### Work function, density of states near the Fermi level and mean nearest-neighbour distance for a set of films that contain gold

For 10 films that contain gold, the table gives the work function, density of states near the Fermi level and mean nearest-neighbour distance as calculated with revPBE in SIESTA.

```json
[
  {"crystal": "Cu2AuO6(001)", "crystal structure": "–", "film": "7 Å, Cu at the surface", "work function (eV)": 6.5, "DOS within 0.2 eV of the Fermi level (states/eV per atom)": 1.951, "mean nearest-neighbour distance (Å)": 2.0278},
  {"crystal": "Ag2AuO6(001)", "crystal structure": "–", "film": "7 Å, Ag at the surface", "work function (eV)": 6.3, "DOS within 0.2 eV of the Fermi level (states/eV per atom)": 1.643, "mean nearest-neighbour distance (Å)": 2.1072},
  {"crystal": "AuO2(001)", "crystal structure": "–", "film": "7 Å, Au at the surface", "work function (eV)": 6.2, "DOS within 0.2 eV of the Fermi level (states/eV per atom)": 1.277, "mean nearest-neighbour distance (Å)": 2.1225},
  {"crystal": "TiZn2Ni2Au(110)", "crystal structure": "P4mm", "film": "8.4 Å", "work function (eV)": 3.9, "DOS within 0.2 eV of the Fermi level (states/eV per atom)": 0.714, "mean nearest-neighbour distance (Å)": 2.5184},
  {"crystal": "AuSn4(001)", "crystal structure": "Ccce", "film": "6.7 Å", "work function (eV)": 3.8, "DOS within 0.2 eV of the Fermi level (states/eV per atom)": 0.559, "mean nearest-neighbour distance (Å)": 2.7770},
  {"crystal": "Fe2Au(111)", "crystal structure": "–", "film": "7 Å, Fe at the surface", "work function (eV)": 4.0, "DOS within 0.2 eV of the Fermi level (states/eV per atom)": 1.372, "mean nearest-neighbour distance (Å)": 2.7851},
  {"crystal": "La3InCu6Au2(110)", "crystal structure": "–", "film": "7 Å, Au at the surface", "work function (eV)": 2.5, "DOS within 0.2 eV of the Fermi level (states/eV per atom)": 0.593, "mean nearest-neighbour distance (Å)": 2.8018},
  {"crystal": "Cd5Ag3Au2(11-20)", "crystal structure": "–", "film": "8 Å, Au at the surface", "work function (eV)": 3.7, "DOS within 0.2 eV of the Fermi level (states/eV per atom)": 0.409, "mean nearest-neighbour distance (Å)": 2.8771},
  {"crystal": "Ag2Au(0001)", "crystal structure": "CdI2 type", "film": "21.7 Å", "work function (eV)": 4.3, "DOS within 0.2 eV of the Fermi level (states/eV per atom)": 0.292, "mean nearest-neighbour distance (Å)": 2.9552},
  {"crystal": "LaMgAlAu(110)", "crystal structure": "F-43m", "film": "7.6 Å", "work function (eV)": 3.1, "DOS within 0.2 eV of the Fermi level (states/eV per atom)": 0.739, "mean nearest-neighbour distance (Å)": 3.0077}
]
```

In the table, Cu2AuO6(001) has the largest work function, at 6.5 eV, and La3InCu6Au2(110) has the smallest work function, at 2.5 eV. The mean nearest-neighbour distance tends to fall as the work function rises. Ag2Au(0001) and AuSn4(001) run against this tendency. Ag2Au(0001) has the larger work function, 4.3 eV against 3.8 eV, but its mean nearest-neighbour distance, 2.9552 Å, is larger than the 2.7770 Å of AuSn4(001). The 3 crystals that contain oxygen have a mean work function of 6.3 eV. The others have a mean of 3.6 eV.